# Calculated minimum direct gap, lattice parameter c and mean nearest-neighbour distance of crystals of space group I-42d that contain sulfur

Listed here are 6 crystals of space group I-42d that contain sulfur together with their minimum direct gap, lattice parameter c and mean nearest-neighbour distance. The calculations used rev-vdW-DF2 as implemented in CP2K 2026.2. Unlike the other columns, the mean atomic mass needs no calculation beyond the formula.

\begin{tabular}{lrrrr}
\hline
crystal & minimum direct gap (eV) & c (Å) & mean atomic mass (u) & mean nearest-neighbour distance (Å) \\
\hline
LiGaS2 & 2.75 & 10.400 & 35.2 & 2.337 \\
GaCuS2 & 0.45 & 10.624 & 49.3 & 2.310 \\
SiS2 & 3.00 & 8.863 & 30.7 & 2.151 \\
AuBS2 & 1.51 & 8.979 & 68.0 & 2.093 \\
LiBS2 & 2.37 & 8.158 & 20.5 & 2.058 \\
CuBS2 & 1.72 & 9.055 & 34.6 & 2.032 \\
\hline
\end{tabular}

On the whole, mean atomic mass follows lattice parameter c: where the lattice parameter c is larger, the mean atomic mass tends to be higher. Compare LiGaS2 with AuBS2. LiGaS2 has the larger lattice parameter c, 10.400 Å against 8.979 Å, and still its mean atomic mass of 35.2 u is lower than the 68.0 u of AuBS2. AuBS2 and CuBS2 have nearly the same lattice parameter c, 8.979 Å and 9.055 Å, but clearly different mean atomic masses, 68.0 u and 34.6 u.